Below you find the outward shift of the neighbours, maximum gap near the Fermi level, maximum shift of a host atom and defect formation energy for 7 point defects in crystals that contain iodine. The numbers are calculated values. We used LDA in CP2K 2026.2.

```
crystal,crystal structure,defect,mean outward shift of neighbours (Å),max. gap near the Fermi level (eV),max. shift of a host atom (Å),defect formation energy (eV)
CuI,zinc blende,"Cu vacancy, cell of 31 atoms",-0.07,1.4,0.1,-1.31
Cd2I3Cl,R-3m,"Cl-on-I antisite, cell of 24 atoms",-0.04,1.8,0.1,-0.42
Bi2I5Br,Cm,"Br-on-I antisite (site 1 of 3), cell of 24 atoms",-0.01,2.0,0.1,-0.27
Sn2I3Br,P3m1,"Sn vacancy (next to 6 I), cell of 23 atoms",-0.11,1.6,0.2,2.19
MgScSe2I,I-4m2,"I vacancy, cell of 24 atoms",0.18,1.6,0.3,3.26
LaIO,P4/nmm,"I vacancy, cell of 23 atoms",0.00,2.5,0.0,4.13
K3I2Cl,C2/m,"Cl vacancy, +2.4% biaxial strain in the (11-20) plane, cell of 23 atoms",0.11,2.6,0.2,4.72
```

Crystals with a higher defect formation energy tend to have a larger maximum gap near the Fermi level as well. Compare the I vacancy in MgScSe2I with the Br-on-I antisite in Bi2I5Br. The defect formation energy is 3.26 eV for the I vacancy in MgScSe2I and -0.27 eV for the Br-on-I antisite in Bi2I5Br. By the tendency, you would expect the opposite of what we find: the maximum gap near the Fermi level of the I vacancy in MgScSe2I is smaller, 1.6 eV against 2.0 eV. The Cl vacancy in K3I2Cl has the highest defect formation energy in the table, at 4.72 eV. The Cu vacancy in CuI has the lowest defect formation energy, at -1.31 eV. All defects here are neutral, and their energies refer to atoms exchanged with the pure elements.